The maximum atomic spin moment, substitution energy and gap between filled and empty levels given here for 8 phosphorus-doped crystals are results of PBE calculations run in VASP 6.6.1.

| crystal | crystal structure | defect | max. spin moment of an atom (μB) | substitution energy (eV) | gap between filled and empty levels (eV) |
|---|---|---|---|---|---|
| GeSe2 | I-42d | P-doped, cell of 24 atoms | 0.325 | 1.50 | 0.437 |
| LaTaO4 | Cmc2_1 | P-doped, cell of 24 atoms | 0.302 | 6.93 | 0.579 |
| MgZnCd2S2O2 | Amm2 | P-doped, cell of 32 atoms | 0.208 | 2.46 | 0.000 |
| LiO | P6_3/mmc | P-doped, cell of 32 atoms | 0.288 | 3.34 | 0.000 |
| MgO | I4/mmm | P-doped, −1.2% biaxial strain in the (001) plane, cell of 32 atoms | 0.299 | 9.92 | 0.000 |
| Al2O3 | R-3 | P-doped, cell of 40 atoms | 0.327 | 8.67 | 0.858 |
| Na2Te | Pnma | P-doped, cell of 24 atoms | 0.282 | 2.68 | 0.000 |
| ScAlO3 | R32 | P-doped, cell of 40 atoms | 0.301 | 9.03 | 0.698 |

Crystals with a larger maximum atomic spin moment tend to have a larger gap between filled and empty levels. Compared with P-doped ScAlO3, P-doped GeSe2 goes against the tendency. Its maximum atomic spin moment is larger (0.325 μB against 0.301 μB), but its gap between filled and empty levels is smaller (0.437 eV against 0.698 eV).